Calculated density and volume per atom of crystals of space group P312

For 16 crystals of space group P312 I computed density and volume per atom at the LDA level in VASP 6.6.1. The table gives the values. I keep in mind that LDA usually gives slightly too small volumes and therefore slightly too high densities.

```
crystal,density (g/cm³),volume per atom (Å³)
SrNbSbS6,3.781,24.14
SrNbBiS6,4.590,23.39
Ti3GeO8,2.070,23.01
SrNbAsS6,3.622,22.81
SrNbPS6,3.373,22.09
Ag2SnBiAsS6,5.949,20.57
Al10WMo,5.109,14.89
Nb6CN2,8.259,13.35
PbSbAsO6,6.928,13.31
V6BiN2,7.640,13.11
Ta6CN2,15.898,13.06
V6SbN2,6.589,12.75
V6AsN2,6.402,11.78
V6PN2,5.964,11.28
Ru6CN2,10.845,11.00
V6CN2,6.295,10.13
```

Of all the crystals, SrNbSbS6 has the largest volume per atom, at 24.14 Å³, and V6CN2 has the smallest, at 10.13 Å³. The density and the volume per atom tend to move in opposite directions: a higher density usually comes with a smaller volume per atom. An exception is Nb6CN2: its density (8.259 g/cm³) is higher than that of V6PN2 (5.964 g/cm³), yet its volume per atom (13.35 Å³) is larger than that of V6PN2 (11.28 Å³). Nb6CN2 has the larger volume per atom but is still denser than V6PN2. The reason is the mass: its atoms weigh 66 u on average, against 41 u for V6PN2, and density is mean atomic mass divided by volume per atom. Down the group, the volume per atom does not move steadily in either direction: V6CN2 10.13 Å³, Nb6CN2 13.35 Å³, Ta6CN2 13.06 Å³. Among the entries, 5 crystals contain sulfur. Their mean volume per atom comes to 22.60 Å³, while the remaining crystals give 13.42 Å³. With densities of 5.949 g/cm³ and 5.964 g/cm³, Ag2SnBiAsS6 and V6PN2 are nearly alike in this respect, but not in volume per atom, which is 20.57 Å³ and 11.28 Å³.